Crystals that contain cadmium, with calculated band gaps

The table listed the band gaps of 18 crystals that contain cadmium, calculated with G0W0@PBE in VASP. Before these calculations, all structures had been relaxed using PBEsol. Mean atomic masses were taken from the composition given by each formula and were not part of the calculated results.

| crystal | structure | band gap (eV) | mean atomic mass (u) |
|---|---|---|---|
| SrCdF4 | P4/mmm | 6.97 | 46.0 |
| CsCdF3 | cubic perovskite | 6.07 | 60.5 |
| CsCdN3O6 | R3 | 5.07 | 34.8 |
| VCd2BO6 | R3 | 3.90 | 38.3 |
| CdHBrO | P6_3mc | 3.34 | 52.3 |
| MgCdS2 | P3m1 | 3.18 | 50.2 |
| Zn3CdS4 | P3m1 | 2.70 | 54.6 |
| MgZnCd2S4 | P3m1 | 2.65 | 55.3 |
| MgZnCdO3 | P-3m1 | 2.25 | 41.7 |
| BeCdSeS | P3m1 | 2.06 | 58.1 |
| BaCdAsF | P4/nmm | 1.57 | 85.9 |
| ZnCd2Te3 | P3m1 | 1.43 | 112.2 |
| CdSiCS | P3m1 | 1.42 | 46.1 |
| MgCdHgS3 | P3m1 | 1.34 | 72.2 |
| ZnCd2HgS4 | P3m1 | 1.27 | 77.4 |
| MgCdHgTe3 | P3m1 | 0.82 | 120.0 |
| MgCdHgSe3 | P3m1 | 0.76 | 95.7 |
| Cd4Te2SeS | P3m1 | 0.71 | 102.0 |

A larger band gap mostly went together with a lower mean atomic mass. Not every crystal followed this tendency. CsCdF3, with a band gap of 6.07 eV, had a larger band gap than MgZnCdO3 (2.25 eV), yet its mean atomic mass of 60.5 u was higher than the 41.7 u of MgZnCdO3. MgZnCd2S4 and CdSiCS likewise did not follow the tendency: with 2.65 eV against 1.42 eV, MgZnCd2S4 had the larger band gap, while its mean atomic mass was higher, at 55.3 u against 46.1 u for CdSiCS. The band gap changed direction along MgCdHgS3 1.34 eV, MgCdHgSe3 0.76 eV, MgCdHgTe3 0.82 eV, in which only one element changed, moving down its group.

Calculations of this kind did not show whether all of these crystals can be made, and some of them exist only on paper.